For each of 9 crystals of the WC type, the table gives the lattice parameter a and formation energy as calculated with LDA in CP2K.

```
crystal	a (Å)	formation energy (eV/atom)
BN	2.44	0.90
GaN	2.93	0.14
MoP	3.20	-0.75
TiCu	2.62	0.07
TiP	3.29	-1.10
VN	2.69	-1.69
MoSb	3.52	0.29
InN	3.20	0.35
CdS	3.71	-0.38
```

There is no evident connection here between formation energy and lattice parameter a. Averaged over the 4 crystals that contain nitrogen, the lattice parameter a is 2.81 Å. For the others the mean is 3.27 Å.